Computed minimum direct gaps of crystals of two elements

Here are the calculated minimum direct gaps for 6 crystals of two elements, obtained with revPBE+SOC in GPAW. Before these calculations, the structures were relaxed with PBEsol, a different method. The mean atomic mass in the table is not a calculated result. It follows from the formula.

\begin{tabular}{lrrr}
\hline
crystal & structure & minimum direct gap (eV) & mean atomic mass (u) \\
\hline
NaF & rock salt & 6.62 & 20.99 \\
KF & rock salt & 6.58 & 29.05 \\
RbF & rock salt & 6.15 & 52.23 \\
CsF & rock salt & 5.89 & 75.95 \\
SiC & zinc blende & 4.55 & 20.05 \\
TiC & zinc blende & 0.42 & 29.94 \\
\hline
\end{tabular}

The minimum direct gap ranges from 0.42 eV for TiC to 6.62 eV for NaF. For this set, the mean atomic mass and the minimum direct gap appear unrelated. The minimum direct gap decreases step by step along NaF 6.62 eV, KF 6.58 eV, RbF 6.15 eV, CsF 5.89 eV, where only one element moves down a group.